Table of minimum direct gap, mean nearest-neighbour distance and density for crystals of space group F-43m

For 9 crystals of space group F-43m, we calculated the minimum direct gap, mean nearest-neighbour distance and density with PBE, using CP2K 2026.2. The results are collected in the table below. We include the mean atomic mass for reference. It is obtained from the formula, not computed.

\begin{tabular}{lrrrr}
\hline
crystal & mean atomic mass (u) & minimum direct gap (eV) & mean nearest-neighbour distance (Å) & density (g/cm³) \\
\hline
MgZnAl4Te8 & 87 & 0.7 & 2.774 & 4.964 \\
MgZnAl4Se8 & 59 & 1.5 & 2.553 & 4.365 \\
ZnCdRh4O8 & 51 & 0.7 & 2.072 & 7.019 \\
BaHfMoO6 & 56 & 1.3 & 2.063 & 6.414 \\
HfTiO4 & 48 & 3.9 & 1.836 & 2.973 \\
TiSiO4 & 23 & 4.1 & 1.661 & 1.850 \\
BaNaTiBiO6 & 51 & 0.3 & 2.184 & 6.084 \\
MgZnAl4O8 & 23 & 4.3 & 1.940 & 3.938 \\
MgZnAl4S8 & 32 & 2.6 & 2.409 & 2.854 \\
\hline
\end{tabular}

Looking at the minimum direct gap, the largest value belongs to MgZnAl4O8 (4.3 eV) and the smallest to BaNaTiBiO6 (0.3 eV). On the whole, the minimum direct gap falls as the density rises. Compare MgZnAl4O8 and MgZnAl4S8. MgZnAl4O8 has the higher density, 3.938 g/cm³ against 2.854 g/cm³, yet the minimum direct gap of MgZnAl4O8, at 4.3 eV, is larger than the 2.6 eV of MgZnAl4S8.